Calculated minimum direct gaps for crystals that contain titanium

Calculated minimum direct gaps for 13 crystals that contain titanium (PBEsol, Quantum ESPRESSO). All crystal structures had first been relaxed with PBE. Mean atomic masses were taken from the formulae and are not outputs of the runs.

| crystal | structure | mean atomic mass (u) | minimum direct gap (eV) |
|---|---|---|---|
| TiSi2N4 | I-42d | 22.9 | 2.06 |
| TiO2 | P3_221 | 26.6 | 3.40 |
| Ti2N2O | Cmc2_1 | 27.9 | 2.11 |
| TiGeO4 | Cmmm | 30.7 | 1.16 |
| SrCaTi2O6 | P4mm | 31.9 | 2.44 |
| ZrTiO4 | P4/mmm | 33.8 | 1.42 |
| Zr2TiO6 | P-3m1 | 36.3 | 1.99 |
| ZrHfTi2O8 | Amm2 | 41.1 | 2.40 |
| BaSrTi2O6 | Fm-3m | 41.7 | 1.74 |
| SrTi2PbO6 | P4mm | 48.7 | 2.42 |
| Ba2ZrTiO6 | Fm-3m | 51.0 | 2.27 |
| ZrHf2TiO8 | P-42m | 52.0 | 3.37 |
| Ba2TiO4 | I4/mmm | 55.2 | 1.96 |

The largest minimum direct gap in the table is that of TiO2 (3.40 eV), the smallest that of TiGeO4 (1.16 eV). Plotted against the mean atomic mass, the minimum direct gap would show no clear pattern for these entries. Matching mean atomic mass does not mean matching minimum direct gap here. Ba2ZrTiO6 (51.0 u) has a minimum direct gap of 2.27 eV, ZrHf2TiO8 (52.0 u) one of 3.37 eV.